This table gives calculated values of the band gap, Poisson's ratio and shear modulus for 7 crystals that contain germanium. All values come from PBE calculations run in VASP 6.6.1.

```
crystal,structure,band gap (eV),Poisson's ratio,shear modulus (GPa)
GeS,R3m,0.51,0.216,26
Ca3GeAs,Pm-3m,0.00,0.256,19
SiGeSn2O8,Immm,1.12,0.274,108
TiGeO3,cubic perovskite,1.99,0.301,83
ZrTaGe2,Pmmm,0.00,0.306,59
TiPtGe,half-Heusler,0.87,0.328,59
ZnRhIrGe,F-43m,0.00,0.396,45
```

On the whole, the shear modulus rises with the band gap: where the band gap is larger, the shear modulus is mostly higher too. Not every pair fits. Take GeS (band gap 0.51 eV, shear modulus 26 GPa) and ZrTaGe2 (band gap 0.00 eV, shear modulus 59 GPa): GeS has the larger band gap, yet its shear modulus is lower. As a rule, PBE gives band gaps smaller than those found in measurements.